**Calculated change in volume per atom and distance to the site's neighbours for point defects in crystals that contain strontium**

Below you will find 9 point defects in crystals that contain strontium with their change in volume per atom and distance to the site's neighbours, all of them computed with r2SCAN in the unnamed plane-wave code.

| crystal | crystal structure | defect | change in volume (%) | mean distance to neighbours (Å) |
|---|---|---|---|---|
| SrMoO4 | I4_1/a | Ti-doped, cell of 24 atoms | 0.503 | 1.84 |
| Sr3V2O8 | R-3m | 25% Sn | 2.825 | 1.93 |
| SrTi2PbO6 | Pmm2 | Sn-doped, cell of 40 atoms | 0.841 | 2.05 |
| SrRu2O6 | P-31m | Se-doped, cell of 27 atoms | 3.306 | 2.40 |
| SrPdP | P6_3/mmc | As-doped, cell of 24 atoms | 0.969 | 2.48 |
| SrCu4As2 | R-3m | 25% S | 1.373 | 2.53 |
| SrYCuSe3 | Cmcm | 25% Pd | 0.215 | 2.58 |
| BaSrSi4 | P-3m1 | Bi-doped, cell of 24 atoms | 3.577 | 2.75 |
| Sr3SiO | Imma | Ge-doped, cell of 40 atoms | 0.075 | 3.58 |

Of all the crystals here, Ge-doped Sr3SiO has the largest distance to the site's neighbours (3.58 Å), while Ti-doped SrMoO4 has the smallest (1.84 Å). Comparing the change in volume per atom with the distance to the site's neighbours, there is no clear relation between them for this set of crystals.